# Calculated volume per atom and density for crystals of space group P-3m1 that contain tellurium

The volume per atom and density in this table come from PBE calculations in VASP and cover 8 crystals of space group P-3m1 that contain tellurium. The mean atomic mass needs no calculation and follows directly from each formula.

<table>
<tr><th>crystal</th><th>volume per atom (Å³)</th><th>density (g/cm³)</th><th>mean atomic mass (u)</th></tr>
<tr><td>Ti2Te2S</td><td>23.1</td><td>5.51</td><td>76.60</td></tr>
<tr><td>Zn5Cd2Te</td><td>20.1</td><td>7.02</td><td>84.91</td></tr>
<tr><td>Nb3MoTe2</td><td>18.8</td><td>9.25</td><td>104.98</td></tr>
<tr><td>BeTe5</td><td>40.0</td><td>4.48</td><td>107.84</td></tr>
<tr><td>NbMo2Te6</td><td>28.0</td><td>6.93</td><td>116.71</td></tr>
<tr><td>In3SbTe2</td><td>30.2</td><td>6.60</td><td>120.24</td></tr>
<tr><td>Si2Bi2Te</td><td>30.3</td><td>6.58</td><td>120.35</td></tr>
<tr><td>Te</td><td>35.8</td><td>5.92</td><td>127.60</td></tr>
</table>

The highest density in the table belongs to Nb3MoTe2 (9.25 g/cm³), the lowest to BeTe5 (4.48 g/cm³). I see a general tendency for a higher density to go with a smaller volume per atom. In3SbTe2 does not fit the trend. Compared with Ti2Te2S, its density is higher (6.60 g/cm³ against 5.51 g/cm³), while its volume per atom is larger (30.2 Å³ against 23.1 Å³). In3SbTe2 is denser than Ti2Te2S even though it has the larger volume per atom. The reason is that its atoms are heavier on average, 120.24 u against 76.60 u. Density is the mean atomic mass divided by the volume per atom, so the heavier atoms outweigh the extra room.